**Crystals that contain germanium and their calculated band gaps**

The entries in the table are the band gaps of 16 crystals that contain germanium, computed with PBE+U in SIESTA 5.4.2. The geometries entering these calculations come from an earlier relaxation with PBE. Unlike the other columns, the mean atomic mass needs no calculation. It is fixed by the formula alone.

| crystal | structure | band gap (eV) | mean atomic mass (u) |
|---|---|---|---|
| Zr2SiGeO8 | Cmm2 | 2.30 | 34.26 |
| GeO2 | P3_221 | 3.23 | 34.88 |
| SiGeN2O | P2_1 | 3.68 | 28.95 |
| SiGeO4 | Pmn2_1 | 2.34 | 27.45 |
| SiGeN2O | Cm | 3.46 | 28.95 |
| GeO2 | C222_1 | 3.30 | 34.88 |
| MgSi2GeO6 | R3 | 3.59 | 24.91 |
| HfGeO3 | Amm2 | 2.50 | 59.82 |
| Zr2SiGeO8 | I-4 | 3.86 | 34.26 |
| Si2GeO6 | C222 | 4.50 | 24.98 |
| TiCd2GeO6 | R3 | 2.20 | 44.13 |
| ZrGeO4 | Pmn2_1 | 1.59 | 37.98 |
| TiZn2GeO6 | R3 | 2.96 | 34.73 |
| Hf2GeO6 | Immm | 0.72 | 58.40 |
| SiGeO4 | C2 | 4.28 | 27.45 |
| SrNbCrGeO6 | F-43m | 1.67 | 40.11 |

The largest band gap in the table belongs to Si2GeO6 (4.50 eV), the smallest to Hf2GeO6 (0.72 eV). The band gap and the mean atomic mass run roughly against each other: a larger band gap usually comes with a lower mean atomic mass.

GeO2 (C222_1) and SiGeO4 (Pmn2_1) go against this trend. GeO2 (C222_1) has the larger band gap of the two (3.30 eV against 2.34 eV), yet its mean atomic mass, 34.88 u, is higher than that of SiGeO4 (Pmn2_1), 27.45 u. The 8 crystals that contain silicon have a mean band gap of 3.50 eV, compared with 2.27 eV for the rest.